**Table of band gaps, crystals of three elements**

This table holds calculated band gaps for 8 crystals of three elements. The method was vdW-DF-cx, and the program was Quantum ESPRESSO. Relaxation of the structures preceded these runs and used rVV10. Mean atomic mass is a property of the formula, not an output of the calculations.

| crystal | structure | mean atomic mass (u) | band gap (eV) |
|---|---|---|---|
| AlB2N3 | P3m1 | 15.1 | 0.00 |
| AlB2As3 | P3m1 | 45.6 | 0.00 |
| W2Te3Se | P-3m1 | 138.2 | 0.44 |
| GeBi2Te4 | R-3m | 143.0 | 0.52 |
| W2Te3Se | P3m1 | 138.2 | 0.69 |
| W2Te3Se | P-6m2 | 138.2 | 0.26 |
| AlB2P3 | P3m1 | 23.6 | 0.00 |
| AlB2Sb3 | P3m1 | 69.0 | 0.00 |

The 4 crystals that contain tellurium have a mean band gap of 0.48 eV. The rest average 0.00 eV. A larger band gap usually goes with a higher mean atomic mass in this table. W2Te3Se (P3m1) goes against this. Its band gap is larger than that of GeBi2Te4 (0.69 eV against 0.52 eV). Yet its mean atomic mass is lower (138.2 u against 143.0 u).